### Computed change in volume per atom and distance to the site's neighbours of selected mercury-doped crystals that contain tin

For 6 mercury-doped crystals that contain tin, the change in volume per atom and distance to the site's neighbours were computed with r2SCAN, using the unnamed code. The results are given in the table.

| crystal | crystal structure | defect | change in volume (%) | mean distance to neighbours (Å) |
|---|---|---|---|---|
| InAg6Sn | P4/mmm | Hg-doped, cell of 32 atoms | -0.085 | 2.9759 |
| AlAgSnTe4 | I-4 | Hg-doped, cell of 35 atoms | -0.418 | 2.8388 |
| Ga4SnSb2Te | I-42m | Hg-doped, cell of 32 atoms | 0.857 | 2.7941 |
| GaCu6Sn | P-6m2 | Hg-doped, cell of 48 atoms | 0.953 | 2.7413 |
| Zn2Sn2SbAs3 | C2 | Hg-doped, cell of 32 atoms | 1.572 | 2.6622 |
| CdAg2SnSeS3 | Cm | Hg-doped, cell of 32 atoms | 1.456 | 2.6144 |

Crystals with a larger change in volume per atom mostly have a smaller distance to the site's neighbours, though this is a tendency and not a strict rule. Hg-doped InAg6Sn and Hg-doped AlAgSnTe4 go against this trend. Hg-doped InAg6Sn has the larger change in volume per atom of the two (-0.085 % against -0.418 %), yet its distance to the site's neighbours (2.9759 Å) is larger than that of Hg-doped AlAgSnTe4 (2.8388 Å).

Looking at the change in volume per atom column, the largest value is 1.572 % for Hg-doped Zn2Sn2SbAs3 and the smallest is -0.418 % for Hg-doped AlAgSnTe4. If we separate out the 3 crystals that contain silver, their mean change in volume per atom comes to 0.318 %, against 1.127 % for the rest.